# Crystals of space group P2/m that contain sulfur: maximum zone-centre phonon frequency without LO shift, bulk modulus, Young's modulus and lattice parameter a

The data cover 9 crystals of space group P2/m that contain sulfur. Their maximum zone-centre phonon frequency without LO shift, bulk modulus, Young's modulus and lattice parameter a were computed in UPET 0.3.1 at the PET-MAD-S 1.6+D3(BJ) level.

```
crystal    max. phonon at Γ, no LO shift (cm⁻¹)  bulk modulus (GPa)  Young's modulus (GPa)  a (Å)
ScAg2AsS4                                 297.5               78.34                     61  6.506
ScAg2BiS4                                 288.3               73.05                     55  6.644
ScAg2SbS4                                 283.2               72.30                     55  6.619
PtSnS4                                    337.9               45.77                     72  5.484
GeSnS4                                    378.6               41.67                     57  5.881
HfPtS4                                    339.4               39.58                     61  5.702
TiPtS4                                    360.2               39.19                     61  5.670
Hf3TiS8                                   338.5               38.79                     62  5.813
ZrPtS4                                    338.2               38.08                     61  5.738
```

The largest lattice parameter a in the table belongs to ScAg2BiS4, at 6.644 Å. The smallest belongs to PtSnS4, at 5.484 Å. In most cases, the crystal with the higher Young's modulus has the smaller lattice parameter a. Some pairs break this pattern. Against the trend, the lattice parameter a of Hf3TiS8 is larger than that of TiPtS4, at 5.813 Å against 5.670 Å. This holds although the Young's modulus of Hf3TiS8 is higher, at 62 GPa against 61 GPa. Consider the series TiPtS4 5.670 Å, ZrPtS4 5.738 Å, HfPtS4 5.702 Å. One element moves down its group, but the lattice parameter a shows no steady trend. Among the crystals, 3 contain silver. Their mean lattice parameter a is 6.590 Å, against 5.715 Å for the rest.